Each of the 9 crystals that contain fluorine below was calculated with r2SCAN in the unnamed plane-wave code, and the table gives the resulting electronic permittivity, longitudinal speed of sound and bulk modulus.

```
crystal                    electronic relative permittivity  longitudinal speed of sound (km/s)  bulk modulus (GPa)
NaMgF3 (cubic perovskite)                               1.9                               6.981                79.2
NaMgF3 (Pnma)                                           1.9                               6.713                77.9
ThK2F6 (P-62m)                                          2.3                               3.998                49.8
PbF2 (fluorite)                                         3.2                               3.744                77.2
CsRb3F4 (Pm-3m)                                         2.1                               3.350                28.6
Cs2LiGaH4F2 (C2/m)                                      2.9                               3.234                22.9
Ba4I2BrClF4 (I4mm)                                      3.1                               3.152                29.1
Cs3RbF4 (Pm-3m)                                         2.2                               3.052                26.6
CsF (rock salt)                                         2.3                               2.939                25.9
```

No crystal here has a bulk modulus above that of NaMgF3 (cubic perovskite), which is 79.2 GPa, and none has one below that of Cs2LiGaH4F2, which is 22.9 GPa. As a tendency, the crystals with the higher longitudinal speeds of sound are also those with the higher bulk moduli, with some exceptions. This does not hold for Cs2LiGaH4F2 against Cs3RbF4. With 3.234 km/s its longitudinal speed of sound is higher than the 3.052 km/s of Cs3RbF4, but its bulk modulus is lower: 22.9 GPa compared with 26.6 GPa. Split by whether they contain caesium, the crystals give mean bulk moduli of 26.0 GPa (the 4 that do) and 62.6 GPa (the rest).